# Comparing density of states near the Fermi level and distance to the site's neighbours among point defects in crystals that contain niobium

For 14 point defects in crystals that contain niobium, the density of states near the Fermi level and distance to the site's neighbours were computed with r2SCAN. The program used was the unnamed code. The table summarises the results.

| crystal | crystal structure | defect | DOS within 0.4 eV of the Fermi level (states/eV per atom) | mean distance to neighbours (Å) |
|---|---|---|---|---|
| Nb | bcc | 6.25% Ba | 1.254 | 2.983 |
| ScTaNb2Re2 | Imm2 | 25% Zr | 0.532 | 2.739 |
| TaNbCN | Pmm2 | Ge-doped, cell of 32 atoms | 0.518 | 2.434 |
| NbO | Pm-3m | 16.7% W | 0.456 | 2.067 |
| TaNbMo4P6 | Cm | Sb-doped, cell of 24 atoms | 0.423 | 2.656 |
| TiNb4N5 | I4/mmm | Ta-doped, cell of 50 atoms | 0.400 | 2.135 |
| NbAu2 | P6/mmm | Ta-doped, cell of 27 atoms | 0.342 | 2.981 |
| NbC | rock salt | 6.25% N | 0.340 | 2.304 |
| TiTaNb2C4 | P4mm | W-doped, cell of 32 atoms | 0.326 | 2.200 |
| Hf3TaNb2N6 | P3m1 | 16.7% S | 0.313 | 2.587 |
| ZrHfNbN3 | Imm2 | Ta-doped, cell of 30 atoms | 0.306 | 2.236 |
| NbAl6W | P4/mmm | 8.33% Zn | 0.277 | 2.766 |
| TaNb3AsP3 | Cm | O-doped, cell of 24 atoms | 0.236 | 2.441 |
| Ta3Nb2N5 | Amm2 | 10% S | 0.132 | 2.346 |

Knowing the density of states near the Fermi level of a crystal in this table does not allow a reliable guess at its distance to the site's neighbours. The density of states near the Fermi level ranges from 0.132 states/eV per atom for Ta3Nb2N5 with 10% S to 1.254 states/eV per atom for Nb with 6.25% Ba.